## Table of maximum zone-centre phonon frequency without LO shift, formation energy and Young's modulus for crystals of space group Cmmm

The table lists 10 crystals of space group Cmmm. For each, it gives the maximum zone-centre phonon frequency without LO shift, formation energy and Young's modulus. The values were calculated with PET-OMat-S in UPET 0.3.1.

\begin{tabular}{lrrr}
\hline
crystal & max. phonon at Γ, no LO shift (cm⁻¹) & formation energy (eV/atom) & Young's modulus (GPa) \\
\hline
NbBrN & 772.1 & -0.576 & 145.7 \\
YScGaN3 & 709.9 & -1.131 & 266.1 \\
Hf4CN & 577.1 & -0.983 & 244.9 \\
ZrHf3N4 & 516.1 & -1.814 & 342.4 \\
RuMo3Si8 & 423.9 & -0.194 & 271.3 \\
Mn6AlGa & 363.0 & -0.124 & 161.5 \\
Al3Pt5 & 357.8 & -0.915 & 211.0 \\
MnFe2 & 305.4 & 0.049 & 202.0 \\
MgSc2V2Cd & 262.9 & 0.111 & 91.3 \\
TaZn2 & 216.0 & -0.046 & 196.5 \\
\hline
\end{tabular}

We saw a tendency in the table. Where the formation energy was higher, the maximum zone-centre phonon frequency without LO shift was mostly lower. Compare NbBrN with ZrHf3N4. The formation energy of NbBrN was -0.576 eV/atom, that of ZrHf3N4 was -1.814 eV/atom. The maximum zone-centre phonon frequency without LO shift came to 772.1 cm⁻¹ and 516.1 cm⁻¹. So the maximum zone-centre phonon frequency without LO shift of NbBrN was higher, against the tendency. The 4 crystals that contain nitrogen had a mean maximum zone-centre phonon frequency without LO shift of 643.8 cm⁻¹. The others averaged 321.5 cm⁻¹. NbBrN had the highest maximum zone-centre phonon frequency without LO shift in the table, 772.1 cm⁻¹. TaZn2 had the lowest, 216.0 cm⁻¹.